The table below lists the lattice parameter a, formation energy and density I have calculated so far for 14 crystals of space group P-3m1 that contain germanium, using LDA in VASP 6.6.1. The column of mean atomic mass is derived from the formula of each crystal rather than calculated.

| crystal | a (Å) | formation energy (eV/atom) | mean atomic mass (u) | density (g/cm³) |
|---|---|---|---|---|
| Ta3SiGe2 | 3.6241 | -0.01 | 119.4 | 11.70 |
| Ta2NbGe3 | 3.6536 | -0.03 | 112.1 | 10.80 |
| Au2Ge2Te5 | 4.1233 | -0.07 | 130.8 | 8.90 |
| Al2PdGe2 | 4.0512 | -0.14 | 61.1 | 5.84 |
| GeBi2Sb2Te7 | 4.2791 | -0.15 | 135.6 | 7.35 |
| Ge2SnTe2Se | 4.1532 | -0.19 | 99.7 | 6.50 |
| ZnPtGe2 | 3.9629 | -0.21 | 101.4 | 9.79 |
| Al2Ge2Te5 | 4.0365 | -0.23 | 93.0 | 5.99 |
| Co2NiGe6 | 3.9436 | -0.26 | 68.0 | 7.88 |
| Ge3SeS2 | 3.8047 | -0.30 | 60.2 | 5.14 |
| Ga2Ge2Se5 | 3.7624 | -0.35 | 75.5 | 6.00 |
| Li13Ge5 | 4.3320 | -0.43 | 25.2 | 2.97 |
| Ga2Ge2S5 | 3.5918 | -0.52 | 49.4 | 4.49 |
| Sc2Ge2S5 | 3.6951 | -1.25 | 43.9 | 3.74 |

Li13Ge5 comes out with the largest lattice parameter a in the table, 4.3320 Å, while the smallest lattice parameter a, 3.5918 Å, belongs to Ga2Ge2S5. I looked for a trend between density and lattice parameter a but found none that is clear in these data. For the 4 entries that contain tellurium, I get a mean lattice parameter a of 4.1480 Å. The other crystals give a mean of 3.8421 Å.

With LDA, the calculated volumes tend to be slightly smaller than measured, so the densities come out slightly too high.